Below, 10 point defects in crystals that contain chlorine are listed together with their change in volume per atom and distance to the site's neighbours. All values were computed in SevenNet 0.13.0 with SevenNet-0+D3(BJ).

| crystal | crystal structure | defect | change in volume (%) | mean distance to neighbours (Å) |
|---|---|---|---|---|
| LiNbCl6 | R-3 | Ta-doped, cell of 32 atoms | 0.0 | 2.361 |
| TiAsCl | P3m1 | 11.1% S, −1% biaxial strain in the (0001) plane | 0.7 | 2.417 |
| RbNiCl3 | P6_3/mmc | Cu-doped, cell of 30 atoms | -0.2 | 2.462 |
| ScCl3 | R-3 | 25% Zr | -1.6 | 2.514 |
| CdCl2 | R-3m | In-doped, cell of 36 atoms | 0.0 | 2.574 |
| MgCl2 | R-3m | 3.12% Se, +2% biaxial strain in the (0001) plane | -0.1 | 2.642 |
| CsMgCl3 | P6_3/mmc | Br-doped, cell of 30 atoms | 0.9 | 2.696 |
| Na4BrCl3 | Immm | 8.33% Se, −0.75% biaxial strain in the (100) plane | 0.9 | 2.871 |
| K4BrCl3 | R-3m | Te-doped, cell of 32 atoms | 1.9 | 3.322 |
| CsCl | rock salt | Te-doped, cell of 32 atoms | 2.8 | 3.580 |

The largest distance to the site's neighbours in the table belongs to Te-doped CsCl (3.580 Å), the smallest distance to the site's neighbours to Ta-doped LiNbCl6 (2.361 Å). Distance to the site's neighbours and change in volume per atom are positively correlated in this set: crystals whose distance to the site's neighbours is larger mostly have a larger change in volume per atom. This does not apply to every pair. ScCl3 with 25% Zr has a larger distance to the site's neighbours than Ta-doped LiNbCl6 (2.514 Å and 2.361 Å) and nevertheless a smaller change in volume per atom (-1.6 % and 0.0 %).